Computed elastic constant C33 and mean nearest-neighbour distance for crystals that contain strontium

The table lists the elastic constant C33 and mean nearest-neighbour distance of 15 crystals that contain strontium, calculated with PET-MAD-S 1.6 in UPET.

```
crystal             C33 (GPa)  mean nearest-neighbour distance (Å)
SrWO4 (I4_1/amd)       148.88                                 1.90
Sr2VAlO6 (P4/mmm)      280.62                                 2.02
Sr2VGaO6 (P4/mmm)      256.37                                 2.04
BaSrLi2H6 (P4/mmm)      88.90                                 2.09
Sr2VInO6 (P4/mmm)      284.27                                 2.09
SrCdF4 (R-3m)          134.25                                 2.35
SrHgN (P4_2/mmc)        79.36                                 2.36
BaSrF4 (P4/nmm)        113.21                                 2.58
SrCaCu2P2 (P-3m1)      102.09                                 2.59
SrPd2GeAs (I4mm)       121.07                                 2.69
Sr6SiSN2 (P4/mmm)      104.05                                 2.73
SrMgBr4 (R-3m)          42.83                                 2.83
BaSrCdAs2 (P3m1)        57.59                                 3.01
RbSr2AsI2 (P-6m2)       42.52                                 3.35
Sr4CdHgGe2 (R-3m)       69.05                                 3.38
```

A higher elastic constant C33 mostly goes with a smaller mean nearest-neighbour distance in this table. SrPd2GeAs and BaSrLi2H6 are one exception to this tendency: SrPd2GeAs has the higher elastic constant C33 (121.07 GPa against 88.90 GPa), yet its mean nearest-neighbour distance is larger (2.69 Å against 2.09 Å). Among these crystals, the elastic constant C33 is highest for Sr2VInO6 (284.27 GPa) and lowest for RbSr2AsI2 (42.52 GPa).

These results do not establish that every crystal listed can be synthesised. Some of the crystals are known only from calculations.